We begin with a table of 7 crystals of space group I4/m that contain hydrogen and their density of states near the Fermi level and lattice parameter a. The values come from calculations with PBEsol, carried out in GPAW 26.7.0. The column with the mean atomic mass is not calculated. Its values follow from the formula of each crystal.

```
crystal  DOS within 0.2 eV of the Fermi level (states/eV per atom)   a (Å)  mean atomic mass (u)
Li4BiH4                                                      0.200  7.2616                    27
Li4SnH4                                                      0.155  7.0336                    17
Li4InH4                                                      0.103  7.0199                    16
Li4RhH4                                                      0.137  6.2485                    15
Li4GaH4                                                      0.095  6.7504                    11
Li4VH4                                                       0.049  6.4706                     9
Li4TiH4                                                      0.333  6.8145                     9
```

Of all the crystals listed, Li4BiH4 has the largest lattice parameter a, at 7.2616 Å. The smallest lattice parameter a belongs to Li4RhH4, at 6.2485 Å. There is a tendency in the table for the lattice parameter a to be larger where the mean atomic mass is higher. An exception is Li4RhH4. Its mean atomic mass (15 u) is higher than that of Li4TiH4 (9 u), while its lattice parameter a (6.2485 Å) is smaller than that of Li4TiH4 (6.8145 Å).